Calculations with VASP at the PBEsol level furnish the mean nearest-neighbour distance and density of the 10 crystals that contain aluminium collected in the following table. Unlike the other columns, the mean atomic mass is fixed by the formula alone and was not calculated.

| crystal | structure | mean nearest-neighbour distance (Å) | mean atomic mass (u) | density (g/cm³) |
|---|---|---|---|---|
| AlInBiP | Pmm2 | 2.55 | 95.44 | 5.63 |
| AlGa2In2Sb5 | I-4m2 | 2.70 | 100.49 | 5.37 |
| AlGaO3 | cubic perovskite | 1.97 | 28.94 | 5.00 |
| Sc2AlInO6 | P-6m2 | 2.00 | 32.77 | 4.66 |
| Sc2AlFeO6 | R-3 | 1.95 | 26.87 | 4.30 |
| Al2In2SbP3 | Amm2 | 2.47 | 62.29 | 4.17 |
| AlGaAsP | P-4m2 | 2.39 | 50.65 | 3.91 |
| Al3InAs2P2 | C2 | 2.41 | 50.94 | 3.72 |
| AlGa3P4 | Pmm2 | 2.36 | 45.01 | 3.70 |
| Al2Ga2P3N | R3m | 2.21 | 37.54 | 3.45 |

The density ranges from 3.45 g/cm³ for Al2Ga2P3N to 5.63 g/cm³ for AlInBiP. No evident connection between the density and the mean atomic mass emerges from these values. Not all of these crystals need be obtainable in practice, and calculations of this sort cannot settle the matter. Some exist only on paper.